Table: density of states near the Fermi level and work function for films with (10-10) faces

This table holds the density of states near the Fermi level and work function for 19 films with (10-10) faces. None of it is measured: the numbers were computed with r2SCAN, using VASP. Keep in mind that the geometries were taken from a PBE relaxation done beforehand.

| crystal | crystal structure | film | DOS within 0.2 eV of the Fermi level (states/eV per atom) | work function (eV) |
|---|---|---|---|---|
| YRe2(10-10) | P6_3/mmc | 4.7 Å | 0.84 | 3.09 |
| AlNi(10-10) | R-3m | 6.3 Å | 0.60 | 4.39 |
| YMgTl(10-10) | P-62m | 19.6 Å | 0.44 | 3.50 |
| TaN(10-10) | NiAs type | 10.1 Å | 0.27 | 4.46 |
| LaY(10-10) | NiAs type | 12.7 Å | 1.66 | 3.17 |
| Ta2NbN3(10-10) | P-62c | 4.5 Å | 0.71 | 4.44 |
| Mg5Au(10-10) | R32 | 7.7 Å | 0.44 | 3.67 |
| HfTa2O6(10-10) | P-3m1 | 9.4 Å | 0.41 | 4.16 |
| VMoN2(10-10) | P-3m1 | 4.9 Å | 0.50 | 4.56 |
| Co(10-10) | P6_3/mmc | 6.5 Å | 0.94 | 4.88 |
| Al6Cu2Ru(10-10) | P-3m1 | 14.1 Å | 0.44 | 4.52 |
| TiWC2(10-10) | R-3m | 4.4 Å | 0.38 | 4.58 |
| Pt2Ge(10-10) | P-62m | 17.7 Å | 0.26 | 5.10 |
| Al5Mo(10-10) | P6_322 | 8.5 Å | 0.48 | 4.16 |
| ZrAlNi(10-10) | P-62m | 17.9 Å | 0.57 | 3.72 |
| Cu5W(10-10) | P6_322 | 11.7 Å | 0.77 | 4.23 |
| Zr2HfN3(10-10) | P-3m1 | 5.6 Å | 0.40 | 3.76 |
| HfN(10-10) | NiAs type | 13.6 Å | 0.31 | 3.95 |
| Ti3CN2(10-10) | P-3m1 | 10.5 Å | 0.36 | 3.93 |

The density of states near the Fermi level ranges from 0.26 states/eV per atom for Pt2Ge(10-10) up to 1.66 states/eV per atom for LaY(10-10). As far as this table goes, the density of states near the Fermi level and the work function are not related in any obvious way. The mean density of states near the Fermi level is 0.98 states/eV per atom among the 3 crystals that contain yttrium and 0.49 states/eV per atom among the rest.